We ran r2SCAN calculations in the unnamed code for 17 crystals of space group P4/mmm. The table shows the resulting elastic constant C44, Debye temperature and elastic constant C12.

```
crystal    C44 (GPa)  elastic Debye temperature (K)  C12 (GPa)
BaSrBiCl          11                            182         25
BaSrSbCl          11                            209         26
BaSrAsCl          14                            239         30
VAg3              56                            265         96
CoRuMo2          152                            473        107
ZrAl6W           110                            550        117
HfTiAsC           81                            474        119
NiCu2Ag           84                            329        128
HfTaNb2C4        188                            653        128
TaWGe4           173                            461        130
Nb5Cr4W           35                            335        145
Al5AgWMo         101                            499        150
Nb2RuMo           78                            418        153
AuPt              35                            171        159
Al5RhMo2          96                            468        160
TiAlC2           103                            829        166
TaVW2             57                            278        229
```

The Debye temperature tends to follow the elastic constant C44. Higher values of one mostly come with higher values of the other. TaWGe4 and Al5AgWMo go against this tendency. TaWGe4 has the higher elastic constant C44 (173 GPa against 101 GPa), but its Debye temperature is lower (461 K against 499 K).

The Debye temperature ranges from 171 K for AuPt to 829 K for TiAlC2. The mean Debye temperature is 652 K for the 3 crystals that contain carbon. It is 348 K for all other entries. Compare Al5AgWMo and TiAlC2. The elastic constant C44 is almost equal (101 GPa and 103 GPa). The Debye temperature is clearly different (499 K and 829 K).